I used LAMMPS with Stillinger-Weber to calculate the shear modulus and volume per atom of 18 crystals that contain tellurium, and the table lists the results.

| crystal | structure | shear modulus (GPa) | volume per atom (Å³) |
|---|---|---|---|
| HgCdTe2 | P6_3mc | 17.09 | 33.845 |
| Cd3HgTe3Se | Cm | 20.16 | 32.312 |
| CdTe | P6_422 | 8.57 | 32.059 |
| Hg7Te5Se2 | Cm | 15.37 | 32.028 |
| ZnCdTe2 | P3m1 | 20.41 | 31.018 |
| Zn3CdHgTe5 | Cc | 18.78 | 30.446 |
| Cd3Hg2Te3S2 | Cm | 21.73 | 30.007 |
| ZnHg8Te6S3 | P31m | 17.10 | 29.931 |
| Hg4TeSe3 | Cm | 17.22 | 29.469 |
| Cd6TeSe2S3 | Cm | 32.68 | 27.163 |
| Zn4Hg2Te3Se3 | P3m1 | 22.12 | 27.038 |
| Cd3HgTeS3 | Cm | 30.34 | 26.914 |
| Zn4Cd8Te4Se3S5 | P1 | 30.29 | 26.571 |
| Zn3CdTe2S2 | Cmm2 | 30.78 | 25.311 |
| Zn3Hg3TeSe2S3 | P31m | 27.61 | 24.881 |
| Zn5Te2SeS2 | R3m | 35.49 | 23.933 |
| Zn6TeSe5 | R3 | 31.93 | 23.813 |
| Zn3TeS2 | P3m1 | 36.92 | 22.885 |

- Crystals with a higher shear modulus mostly have a smaller volume per atom.
- Compared with Zn3Hg3TeSe2S3, Cd6TeSe2S3 has a higher shear modulus, 32.68 GPa against 27.61 GPa. Its volume per atom, however, is larger: 27.163 Å³ for Cd6TeSe2S3 and 24.881 Å³ for Zn3Hg3TeSe2S3.
- Among these crystals, the shear modulus reaches its maximum of 36.92 GPa for Zn3TeS2 and its minimum of 8.57 GPa for CdTe.